## Summary of mean nearest-neighbour distance, density and formation energy for crystals that contain copper

This memo collects calculated mean nearest-neighbour distance, density and formation energy for 13 crystals that contain copper. The calculations were run with r2SCAN in VASP.

```
crystal	structure	mean nearest-neighbour distance (Å)	density (g/cm³)	formation energy (eV/atom)
InCuSeS	P-4	2.3910	5.3	-0.5997
Cu3Sn	Pmmn	2.6124	9.1	0.0281
TiCu2HgS4	I-42m	2.3300	5.2	-0.7228
Cu2HgSnS4	I-42m	2.3578	5.6	-0.3911
NiCu4Pd7Sn4	P-43m	2.6701	10.5	-0.3393
Cu6AsPO8	P23	1.8163	5.8	-0.9799
Hf3Cu	Cu3Au type	3.0032	13.0	0.1258
Al3Cu5	Cmmm	2.5033	6.6	-0.2219
Al8CoCu3	C222	2.4542	4.6	-0.2128
AlCd2CuSe4	I-4	2.4712	5.2	-0.7533
TiCu6Mo	Pmm2	2.5213	8.6	0.1094
Al2Cu	I4/mcm	2.5040	4.5	-0.1602
Cu3SbS4	P1	2.2913	4.8	-0.2560
```

The formation energy ranges from -0.9799 eV/atom for Cu6AsPO8 to 0.1258 eV/atom for Hf3Cu. In most cases, a higher formation energy goes together with a larger mean nearest-neighbour distance. One exception: Cu3SbS4 has a higher formation energy than AlCd2CuSe4 (-0.2560 eV/atom against -0.7533 eV/atom), while the mean nearest-neighbour distance of Cu3SbS4 is smaller (2.2913 Å against 2.4712 Å).